## The volume per atom and density of states near the Fermi level of crystals with the cubic Laves structure

The table below lists the volume per atom and density of states near the Fermi level of 8 crystals with the cubic Laves structure. I calculated all values with PBE in GPAW.

| crystal | volume per atom (Å³) | DOS within 0.2 eV of the Fermi level (states/eV per atom) |
|---|---|---|
| Au2Bi | 22.2 | 0.24 |
| YAl2 | 20.3 | 0.59 |
| ScAl2 | 18.2 | 0.61 |
| SrAg2 | 25.0 | 0.65 |
| LaAl2 | 22.6 | 0.65 |
| ScIr2 | 16.8 | 0.66 |
| SrPt2 | 20.4 | 0.67 |
| ZrTa2 | 20.4 | 2.11 |

The largest volume per atom in the table belongs to SrAg2, at 25.0 Å³, and the smallest to ScIr2, at 16.8 Å³. Knowing the density of states near the Fermi level of a crystal in this table does not help much in guessing its volume per atom. In the series ScAl2 18.2 Å³, YAl2 20.3 Å³, LaAl2 22.6 Å³, one element is replaced by its heavier neighbour in the same group each time, and the volume per atom goes up each time.

With PBE, volumes usually come out slightly larger than measured ones, which makes the densities slightly too low.